## Crystals of four elements: elastic constant C13, elastic constant C12 and elastic constant C33

Take 9 crystals of four elements. Their elastic constant C13, elastic constant C12 and elastic constant C33, as listed below, were obtained from GFN1-xTB calculations in tblite.

```
crystal      structure  C13 (GPa)  C12 (GPa)  C33 (GPa)
B4As2PN            R3m      81.85        162     436.35
Al6GaBAs8         P3m1      39.98         62     151.37
Si5Ge3SnC3        P3m1      67.85         59     215.90
In4As2PN         P-42m      50.46         53      77.83
Ga3In3AsP5        P3m1      42.88         49     131.43
Al4GaInP6         P3m1      41.35         48     131.50
Ga4SbAs2P        P-42m      46.26         46      86.75
Al3Ga2As2P3        R3m      35.30         43     127.10
Ga2InAs2P        I-4m2      50.20         32      91.97
```

- In the table, B4As2PN has the highest elastic constant C12. That value is 162 GPa. At the other end sits Ga2InAs2P, with 32 GPa.
- The elastic constant C12 and the elastic constant C33 tend to move together. A higher elastic constant C12 usually comes with a higher elastic constant C33. There can be exceptions.
- Not every pair follows this. For In4As2PN, the elastic constant C12 is 53 GPa, above the 43 GPa of Al3Ga2As2P3. But the elastic constant C33 of In4As2PN is 77.83 GPa, which is lower than the 127.10 GPa of Al3Ga2As2P3.

We should keep in mind that not all of these crystals may be makeable. Calculations of this kind cannot show that. Some exist only on paper.